Below are the work function, surface energy and mean nearest-neighbour distance of 14 films that contain nitrogen. All values were calculated with r2SCAN, using VASP.

\begin{tabular}{lrrrrr}
\hline
crystal & crystal structure & film & work function (eV) & surface energy (J/m²) & mean nearest-neighbour distance (Å) \\
\hline
Ta3CN2(010) & Amm2 & 9.0 Å & 4.63 & 3.630 & 2.04 \\
TaN(10-10) & P-62m & 7.5 Å & 4.49 & 2.935 & 2.09 \\
MgReN2(11-20) & P6\_3/mmc & 5.8 Å & 4.40 & 1.672 & 2.01 \\
TaNbN2(11-20) & P-6m2 & 4.4 Å & 4.14 & 3.333 & 2.10 \\
Nb2CN(100) & Imm2 & 6.0 Å & 4.03 & 2.844 & 2.11 \\
NbN(10-10) & NiAs type & 10.1 Å & 3.98 & 2.163 & 2.18 \\
HfTi3N2(010) & Amm2 & 6.9 Å & 3.60 & 2.354 & 2.06 \\
Hf4CN(010) & Cmmm & 11.3 Å & 3.50 & 2.347 & 2.22 \\
TaNb2CN2(110) & I4mm & 6.6 Å & 3.22 & 1.553 & 2.13 \\
HfMoN2(11-20) & P-6m2 & 7.2 Å & 3.14 & 1.323 & 2.07 \\
ZrTiN2(11-20) & R-3m & 7.8 Å & 2.65 & 2.803 & 2.07 \\
HfTi4N5(010) & Immm & 4.3 Å & 2.64 & 1.584 & 2.08 \\
Ba2N(11-20) & R-3m & 7.9 Å & 1.85 & 0.238 & 2.51 \\
BaN2(010) & C2/c & 6.5 Å & 1.82 & 0.639 & 1.70 \\
\hline
\end{tabular}

The surface energy and the work function tend to rise together. An exception: ZrTiN2(11-20), with a higher surface energy than MgReN2(11-20) (2.803 J/m² against 1.672 J/m²), has a work function of 2.65 eV, which is smaller than the 4.40 eV of MgReN2(11-20). For the 4 crystals that contain tantalum, the surface energy averages 2.863 J/m², compared with 1.797 J/m² for all others. Nb2CN(100) and ZrTiN2(11-20) have nearly the same surface energy (2.844 J/m² and 2.803 J/m²) but clearly different values of work function (4.03 eV and 2.65 eV).